Calculated electron–phonon coupling constant, c-axis phonon-limited resistivity at 300 K and density of states near the Fermi level of crystals that contain aluminium

Here we collect the electron–phonon coupling constant, c-axis phonon-limited resistivity at 300 K and density of states near the Fermi level of 13 crystals that contain aluminium. The values come from calculations with r2SCAN, run in the unnamed code.

| crystal | structure | electron–phonon coupling λ | c-axis phonon-limited resistivity at 300 K (μΩ cm) | DOS within 0.2 eV of the Fermi level (states/eV per atom) |
|---|---|---|---|---|
| ZrAlWC | P6_3mc | 0.564 | 136.57 | 0.46 |
| AlRu5 | P-6m2 | 0.384 | 38.70 | 0.71 |
| Al2WMo5 | P-4m2 | 0.359 | 24.92 | 0.44 |
| Hf2AlN | P6_3/mmc | 0.332 | 23.69 | 0.33 |
| Hf2Al3Pd | R-3m | 0.327 | 21.27 | 0.75 |
| Al5W | R32 | 0.329 | 18.49 | 0.25 |
| Al3NiCuRu | P3m1 | 0.520 | 17.33 | 0.50 |
| Al3NiCuIr | P4mm | 0.175 | 14.80 | 0.21 |
| Al2CuRh | P4/mmm | 0.411 | 8.35 | 0.28 |
| Al3NiAg | P3m1 | 0.169 | 8.10 | 0.19 |
| Al3PtRhRu | P4mm | 0.236 | 7.03 | 0.20 |
| AlCu | WC type | 0.225 | 6.47 | 0.21 |
| Al2PtRu | P4/mmm | 0.079 | 3.73 | 0.15 |

The c-axis phonon-limited resistivity at 300 K tends to follow the density of states near the Fermi level. When the density of states near the Fermi level is higher, the c-axis phonon-limited resistivity at 300 K is mostly higher. Hf2Al3Pd and ZrAlWC break the pattern. The density of states near the Fermi level is 0.75 states/eV per atom for Hf2Al3Pd and 0.46 states/eV per atom for ZrAlWC. The c-axis phonon-limited resistivity at 300 K is 21.27 μΩ cm for Hf2Al3Pd and 136.57 μΩ cm for ZrAlWC, so that of Hf2Al3Pd is lower. Al3NiCuRu likewise goes against the tendency when set beside Hf2AlN. Its density of states near the Fermi level of 0.50 states/eV per atom exceeds the 0.33 states/eV per atom of Hf2AlN. However, the c-axis phonon-limited resistivity at 300 K of Al3NiCuRu is lower: 17.33 μΩ cm, against 23.69 μΩ cm for Hf2AlN.